**Transverse speed of sound, Young's modulus, longitudinal speed of sound and bulk modulus of crystals that contain scandium**

The table gives the transverse speed of sound, Young's modulus, longitudinal speed of sound and bulk modulus calculated for 17 crystals that contain scandium. The calculations were performed with SevenNet 0.13.0 at the SevenNet-l3i5 level.

```
crystal     structure  transverse speed of sound (km/s)  Young's modulus (GPa)  longitudinal speed of sound (km/s)  bulk modulus (GPa)
Sc4AlN5        I4/mmm                               5.8                  341.0                               9.697                 208
Sc3AlO6           R32                               4.6                  216.5                               8.703                 181
YScN2          P4/mmm                               4.8                  286.4                               8.102                 176
Sc2Al2InN5       C2/m                               4.4                  249.3                               7.875                 186
Sc2SiGeO7          Cm                               4.0                  157.5                               7.819                 147
LaScAl2O6      P4/mmm                               4.2                  240.1                               7.766                 199
Sc2AlGa3N6       C2/m                               4.0                  236.8                               7.572                 197
Sc2ZnO4           R3m                               3.7                  149.2                               7.359                 149
ScGaO3           C2/m                               3.8                  166.1                               7.178                 144
LuSc2AlO6          R3                               3.8                  206.3                               6.966                 168
YSc2In2N5        Cmcm                               3.9                  236.8                               6.854                 165
Sc2ZnGeN4       P-6m2                               2.8                  105.2                               6.678                 158
ScTa2AlO8          P2                               3.3                  202.8                               6.502                 192
Sc2ZrAs2S2       Pmmm                               3.1                  108.5                               5.756                  88
Sc2TaNbRu4     P4/nmm                               2.3                  139.4                               5.179                 197
Sc2V2CuIr      P4/mmm                               2.0                   81.5                               4.489                 113
ScAlSb2        P4/mmm                               1.8                   44.6                               3.811                  53
```

- On the whole, crystals with a higher longitudinal speed of sound are found to have a higher transverse speed of sound.
- This tendency does not hold for Sc2ZnO4 and YSc2In2N5. Although Sc2ZnO4 has the higher longitudinal speed of sound of the two (7.359 km/s against 6.854 km/s), its transverse speed of sound, 3.7 km/s, is lower than that of YSc2In2N5, 3.9 km/s.
- The transverse speed of sound ranges from 1.8 km/s for ScAlSb2 to 5.8 km/s for Sc4AlN5.
- The 6 crystals that contain nitrogen have a mean transverse speed of sound of 4.3 km/s, compared with 3.3 km/s for the others.